**Maximum gap near the Fermi level and maximum atomic spin moment for a set of point defects in crystals that contain silicon**

Using MS2 in VASP, I worked out the maximum gap near the Fermi level and maximum atomic spin moment for 7 point defects in crystals that contain silicon, and these calculated values make up the table below. Before these calculations, the structures were relaxed using a different method, PBEsol.

```
crystal     crystal structure                                      defect  max. gap near the Fermi level (eV)  max. spin moment of an atom (μB)
Ni2SiO4                spinel                  Bi-doped, cell of 28 atoms                                0.65                             1.644
Si3GeO8                    C2  Si vacancy (site 1 of 2), cell of 23 atoms                                2.47                             0.794
SiGe2Sn3N8                 Pm  Ge vacancy (site 2 of 2), cell of 27 atoms                                0.55                             0.739
SiO2                   P3_121                                     5.56% N                                3.65                             0.571
Si3N4                   I-43d                Si vacancy, cell of 27 atoms                                3.17                             0.491
MgSiN2                  I-42d                 N vacancy, cell of 31 atoms                                1.83                             0.131
HfSiC2                   P3m1                  In-doped, cell of 36 atoms                                0.64                             0.102
```

The maximum atomic spin moment ranges from 0.102 μB for In-doped HfSiC2 up to 1.644 μB for Bi-doped Ni2SiO4. The maximum atomic spin moment and the maximum gap near the Fermi level do not appear to be related in any obvious way here. Averaged over the 3 crystals that contain oxygen, the maximum atomic spin moment is 1.003 μB, compared with 0.366 μB for the rest.